The band gaps of crystals of space group I-4m2

For 7 crystals of space group I-4m2, the band gaps were computed with G0W0@PBE in VASP 6.6.1, and the results appear in the table. All crystal structures had been relaxed beforehand using PBE. The column of mean atomic masses derived from the formulas, not from the calculations.

```
crystal  mean atomic mass (u)  band gap (eV)
KGaF4                    30.8          9.426
KScF4                    26.7         10.366
KAlF4                    23.7         10.731
ScTaO4                   48.3          4.132
TiSnO4                   38.4          3.935
YTaO4                    55.6          3.944
KInF4                    38.3          7.562
```

The band gap and the mean atomic mass tended to move in opposite directions in this table. A counterexample came from ScTaO4 and TiSnO4: with 4.132 eV the band gap of ScTaO4 was larger than the 3.935 eV of TiSnO4, but its mean atomic mass of 48.3 u was higher than 38.4 u.